Below are calculated minimum optical phonon frequency and lattice parameter c for 11 crystals of the CdI2 type. The method throughout is SevenNet-0, and the code is SevenNet 0.13.0. The mean atomic mass column is taken from the formula, not from any of the runs.

```
crystal	min. optical phonon at Γ (cm⁻¹)	c (Å)	mean atomic mass (u)
Ti2N	200.02	4.693	36.6
Al2Co	186.77	5.904	37.6
Al2Ni	170.65	5.934	37.6
Al2Ru	126.83	6.349	51.7
Ta2C	118.31	4.964	124.6
NbMo2	117.62	2.837	94.9
Co2Ni	113.25	6.104	58.9
Co2Rh	87.39	6.117	73.6
BaGe2	60.50	5.229	94.2
BaSn2	57.61	5.453	124.9
CoAg2	50.74	6.975	91.6
```

No crystal in the table has a minimum optical phonon frequency above that of Ti2N (200.02 cm⁻¹) or below that of CoAg2 (50.74 cm⁻¹). The mean atomic mass and the minimum optical phonon frequency mostly move in opposite directions here, with a few crystals out of step. For Ta2C and Co2Rh the rule breaks down. The mean atomic mass is 124.6 u for Ta2C and 73.6 u for Co2Rh, while the minimum optical phonon frequency is 118.31 cm⁻¹ for Ta2C and 87.39 cm⁻¹ for Co2Rh, so the minimum optical phonon frequency of Ta2C is higher. We see the same kind of break with NbMo2 and CoAg2 too. For mean atomic mass, NbMo2 has 94.9 u and CoAg2 has 91.6 u, so the mean atomic mass of NbMo2 is higher. For minimum optical phonon frequency, however, NbMo2 has 117.62 cm⁻¹ and CoAg2 has 50.74 cm⁻¹, which means the minimum optical phonon frequency of NbMo2 is higher. For Ta2C the mean atomic mass is 124.6 u and the minimum optical phonon frequency is 118.31 cm⁻¹. For BaSn2 the mean atomic mass is almost the same, 124.9 u, but the minimum optical phonon frequency is 57.61 cm⁻¹. The 3 crystals that contain aluminium have a mean minimum optical phonon frequency of 161.42 cm⁻¹. The others average 100.68 cm⁻¹.